### Computed maximum shift of a host atom and outward shift of the neighbours for a set of point defects in crystals that contain silicon

Every value in the table below is a calculated one: the unnamed code was used with PBEsol to obtain the maximum shift of a host atom and outward shift of the neighbours of 13 point defects in crystals that contain silicon.

```
crystal      crystal structure                                                                  defect  max. shift of a host atom (Å)  mean outward shift of neighbours (Å)
SiGe2Pb                   P3m1                                            Si vacancy, cell of 35 atoms                           0.46                                -0.423
Si5Ge3C2                    Cm                              Ge vacancy (site 2 of 3), cell of 29 atoms                           0.56                                -0.368
Si9Ge                      R3m                                            Ge vacancy, cell of 39 atoms                           0.48                                -0.311
SiO2                      Ima2                               O vacancy (site 2 of 3), cell of 35 atoms                           0.38                                -0.303
Si3CO8                      C2                               O vacancy (site 1 of 4), cell of 23 atoms                           0.50                                -0.248
CdSiSnO5                  C2/c                                            Si vacancy, cell of 47 atoms                           0.74                                -0.090
Si3SnC4                   P3m1  Sn vacancy, −1.5% biaxial strain in the (0001) plane, cell of 31 atoms                           0.16                                -0.070
Ni8Si3Ge                    Pm                              Ni vacancy (site 6 of 8), cell of 23 atoms                           0.16                                -0.034
Ti3CoNi4Si4                 Pm                              Ni vacancy (site 2 of 4), cell of 23 atoms                           0.19                                -0.027
SiC                     P6_3mc                               C vacancy (site 1 of 2), cell of 71 atoms                           0.04                                -0.017
HfTiSi4                   F222                                            Ti vacancy, cell of 35 atoms                           0.09                                -0.009
HfTiMo2Si4                C2/m                                     Mo-on-Ti antisite, cell of 32 atoms                           0.09                                 0.000
HfSi4GeN8                   Pm                       Ge-on-Si antisite (site 2 of 4), cell of 42 atoms                           0.11                                 0.086
```

The maximum shift of a host atom ranges from 0.04 Å for the C vacancy in SiC up to 0.74 Å for the Si vacancy in CdSiSnO5. As a rule, though not without exceptions, the crystals whose maximum shift of a host atom is larger have a smaller outward shift of the neighbours. The Si vacancy in CdSiSnO5 and the Si vacancy in SiGe2Pb are an example that does not fit. Although the maximum shift of a host atom of the Si vacancy in CdSiSnO5 is larger (0.74 Å, versus 0.46 Å for the Si vacancy in SiGe2Pb), its outward shift of the neighbours is larger (-0.090 Å, versus -0.423 Å). Comparing the Ge-on-Si antisite in HfSi4GeN8 with the C vacancy in SiC gives another counterexample. The maximum shift of a host atom of the Ge-on-Si antisite in HfSi4GeN8, at 0.11 Å, is larger than the 0.04 Å of the C vacancy in SiC, whereas its outward shift of the neighbours, at 0.086 Å, is larger than the -0.017 Å found for the C vacancy in SiC. If we separate out the 3 crystals that contain oxygen, their maximum shift of a host atom averages 0.54 Å, against 0.23 Å for the others.